**A table of maximum atomic spin moment and formation energy for crystals that contain oxygen**

For 12 crystals that contain oxygen, the following table gives the maximum atomic spin moment and formation energy as calculated with PBEsol in Quantum ESPRESSO.

| crystal | structure | max. spin moment of an atom (μB) | formation energy (eV/atom) |
|---|---|---|---|
| HfTi2NbO8 | Cmm2 | 0.210 | -3.109 |
| KZr2TiO6 | Amm2 | 0.429 | -2.806 |
| Sr2NbRuO6 | C2/m | 0.579 | -2.540 |
| TiTaO4 | Cmc2_1 | 0.619 | -2.780 |
| LiVPO5 | Aem2 | 0.668 | -2.384 |
| NaSr6LiIr2O12 | R32 | 0.804 | -2.204 |
| KLaHfRuO6 | F-43m | 1.033 | -2.524 |
| Li2VAlO4 | Pmmn | 1.394 | -2.423 |
| Li2FeO3 | C2/m | 1.588 | -1.806 |
| CrSb2O6 | P-31m | 2.837 | -1.377 |
| ZnFe4GeO8 | F-43m | 3.589 | -1.321 |
| FeAsO3 | R3m | 3.681 | -1.129 |

Of all the crystals in the table, FeAsO3 has the largest maximum atomic spin moment at 3.681 μB, while HfTi2NbO8 has the smallest maximum atomic spin moment at 0.210 μB. On the whole, crystals with a higher formation energy also have a larger maximum atomic spin moment, though not every pair follows this. Not every crystal fits, though. LiVPO5 has a higher formation energy than KLaHfRuO6 (-2.384 eV/atom against -2.524 eV/atom), yet a smaller maximum atomic spin moment (0.668 μB against 1.033 μB). NaSr6LiIr2O12 and Li2VAlO4 also go against the trend: NaSr6LiIr2O12 has the higher formation energy (-2.204 eV/atom against -2.423 eV/atom), yet its maximum atomic spin moment of 0.804 μB is smaller than the 1.394 μB of Li2VAlO4. On average, the maximum atomic spin moment is 2.953 μB for the 3 crystals that contain iron and 0.953 μB for the rest. Keep in mind that these calculations say nothing about whether every crystal here can be made, and some are known only on paper.